### Computed distance to the site's neighbours and maximum atomic spin moment of point defects in crystals that contain oxygen

Here are distance to the site's neighbours and maximum atomic spin moment for 15 point defects in crystals that contain oxygen. The calculations used LDA and were carried out in VASP.

```
crystal     crystal structure                      defect  mean distance to neighbours (Å)  max. spin moment of an atom (μB)
ZrHfTi2O8                  Pm                     6.25% N                           2.0492                               0.5
LuScTiGeO6                 R3  Zr-doped, cell of 40 atoms                           2.1256                               0.2
VMnO4                    Cmmm  Pt-doped, cell of 24 atoms                           1.9713                               2.3
MgZn2O3                    Cm  Cu-doped, cell of 36 atoms                           1.9576                               0.6
Y3ScO6                     R3  Ca-doped, cell of 30 atoms                           2.3276                               0.1
FeH2SO5                  C2/c   N-doped, cell of 36 atoms                           1.0374                               3.6
Al2O3                    R-3c  Zn-doped, cell of 40 atoms                           2.0171                               0.1
ScAlO3                    R3c  Cd-doped, cell of 40 atoms                           2.1666                               0.1
ZrHfO4                  P-4m2                     3.12% N                           2.4176                               0.4
Sr2CuO4                I4/mmm  Ni-doped, cell of 35 atoms                           1.8676                               0.2
Mg2Zn3O5                   Cm  Cu-doped, cell of 30 atoms                           1.9567                               0.6
GeO2                   P3_221                    11.1% Al                           1.7452                               0.2
SrCaO2                   R-3m   P-doped, cell of 28 atoms                           2.7013                               0.3
ThHf2O6                 P-31m                     16.7% N                           2.2190                               0.5
Zn2GeSnO6                  R3                    12.5% Li                           1.9551                               0.0
```

In this table, distance to the site's neighbours and maximum atomic spin moment show no clear relation.